Here are 8 crystals that contain antimony with their volume per atom and density. The values were calculated with PBE+D3(BJ), using CP2K. Only the mean atomic mass is not a calculated value here. It is taken from the formula of each crystal.

| crystal | structure | volume per atom (Å³) | density (g/cm³) | mean atomic mass (u) |
|---|---|---|---|---|
| ZnHgSbI | P3m1 | 33.95 | 6.3 | 129 |
| Bi5SbTe6 | P3m1 | 33.60 | 8.0 | 161 |
| GaAlSb2 | P3m1 | 29.20 | 4.8 | 85 |
| Bi5SbSe6 | P3m1 | 29.03 | 7.8 | 137 |
| BiSb3Te2Se4 | Pm | 28.74 | 6.6 | 115 |
| Sb2TeSe2 | R3m | 28.21 | 6.2 | 106 |
| Bi5SbS6 | P3m1 | 26.49 | 7.1 | 113 |
| AlGaSbN | Pmm2 | 18.44 | 5.2 | 58 |

The density ranges from 4.8 g/cm³ for GaAlSb2 up to 8.0 g/cm³ for Bi5SbTe6. On the whole, the density goes up with the mean atomic mass: where the mean atomic mass is higher, the density is mostly higher too. An example that does not fit is ZnHgSbI, whose mean atomic mass of 129 u is higher than the 113 u of Bi5SbS6, while its density, at 6.3 g/cm³, is lower than the 7.1 g/cm³ of Bi5SbS6. Although the atoms of ZnHgSbI are heavier than those of Bi5SbS6, ZnHgSbI is less dense. Each atom takes up more room, 33.95 Å³ against 26.49 Å³, and because density is mean atomic mass divided by volume per atom, that difference outweighs the larger mass. Look at Bi5SbS6 7.1 g/cm³, Bi5SbSe6 7.8 g/cm³, Bi5SbTe6 8.0 g/cm³, where just one element goes down the periodic table within its group. The density increases throughout.